The mean nearest-neighbour distance and bulk modulus of crystals that contain yttrium

Calculations with PBEsol in Quantum ESPRESSO 7.5 provided the mean nearest-neighbour distance and bulk modulus of 8 crystals that contain yttrium, which are listed in the table below.

```
crystal   structure  mean nearest-neighbour distance (Å)  bulk modulus (GPa)
YInS2           R3m                               2.8102                45.9
YBi       rock salt                               3.1191                59.6
Y3Zn2Tl       P-3m1                               3.0209                68.2
CaYAsS       P4/mmm                               2.8475                71.6
YPbS2        P4/mmm                               2.8416                74.9
YInN2         P-4m2                               2.1986               123.1
Y3AlO6           R3                               2.0322               153.5
YScIn2N4       R-3m                               2.3174               182.8
```

The bulk modulus ranges from 45.9 GPa for YInS2 to 182.8 GPa for YScIn2N4. The table shows a tendency for the bulk modulus to be lower in crystals whose mean nearest-neighbour distance is larger. One counterexample is Y3Zn2Tl, whose mean nearest-neighbour distance of 3.0209 Å is larger than that of YInS2 (2.8102 Å). Its bulk modulus of 68.2 GPa is nevertheless higher than the 45.9 GPa found for YInS2. Averaged over the 3 crystals that contain sulfur, the bulk modulus is 64.1 GPa. For the remaining crystals the mean is 117.4 GPa.